Here are formation energy and minimum direct gap for 7 crystals that contain bismuth. The calculations used PBE+D3(BJ) and were carried out in GPAW 26.7.0. Unlike the other columns, the mean atomic mass needs no calculation. It is fixed by the formula.

| crystal | structure | formation energy (eV/atom) | minimum direct gap (eV) | mean atomic mass (u) |
|---|---|---|---|---|
| Bi5SbTe5Se4 | Cm | -0.27 | 0.18 | 141.4 |
| BiPF10 | P-1 | -2.11 | 1.98 | 35.8 |
| Bi2Te2S | R3m | -0.28 | 0.58 | 141.0 |
| Bi3As5O12 | P1 | -1.18 | 2.80 | 59.7 |
| Bi4Te5Se | Pm | -0.24 | 0.30 | 155.3 |
| BiI3 | R-3 | -0.80 | 2.37 | 147.4 |
| Cd3Bi2S2Cl8 | C2/m | -0.99 | 2.79 | 73.5 |

Crystals with a larger minimum direct gap mostly have a lower formation energy. Cd3Bi2S2Cl8 and BiPF10 are one exception to this. The minimum direct gap of Cd3Bi2S2Cl8 is larger (2.79 eV against 1.98 eV). Its formation energy is higher (-0.99 eV/atom against -2.11 eV/atom). The minimum direct gap ranges from 0.18 eV for Bi5SbTe5Se4 to 2.80 eV for Bi3As5O12.